Crystals of three elements: minimum direct gap, density and volume per atom

We calculated the minimum direct gap, density and volume per atom of 11 crystals of three elements. The method was LDA, and the program was SIESTA. The mean atomic mass is not a calculated result. It follows directly from the chemical formula.

| crystal | minimum direct gap (eV) | mean atomic mass (u) | density (g/cm³) | volume per atom (Å³) |
|---|---|---|---|---|
| NaTaN2 (R-3m) | 1.85 | 58.0 | 8.39 | 11.48 |
| Pb2Bi2Se5 (P-3m1) | 0.21 | 136.4 | 8.17 | 27.70 |
| CaWO4 (I4_1/a) | 3.91 | 48.0 | 6.56 | 12.16 |
| MoSeS (P3m1) | 1.26 | 69.0 | 6.32 | 18.14 |
| ZrHf2S6 (R-3) | 1.30 | 71.2 | 5.72 | 20.67 |
| BaLiF3 (cubic perovskite) | 6.64 | 40.3 | 5.64 | 11.86 |
| Mg3CdO4 (Pm-3m) | 3.20 | 31.2 | 4.98 | 10.39 |
| CdGeP2 (I-42d) | 0.85 | 61.7 | 4.71 | 21.75 |
| MgAl2O4 (R3m) | 4.74 | 20.3 | 3.66 | 9.22 |
| NaMgSb (P4/nmm) | 1.14 | 56.4 | 3.60 | 25.97 |
| ZrSiO4 (Pmma) | 4.25 | 30.6 | 2.23 | 22.77 |

In this table, the minimum direct gap mostly falls as the mean atomic mass rises. A few crystals may depart from this. An example against the trend is ZrHf2S6. Its mean atomic mass of 71.2 u exceeds the 61.7 u of CdGeP2. Its minimum direct gap of 1.30 eV is nonetheless larger than that of CdGeP2, which is 0.85 eV. The minimum direct gap of BaLiF3 is the largest in this set, at 6.64 eV. At the other end, Pb2Bi2Se5 has a minimum direct gap of 0.21 eV.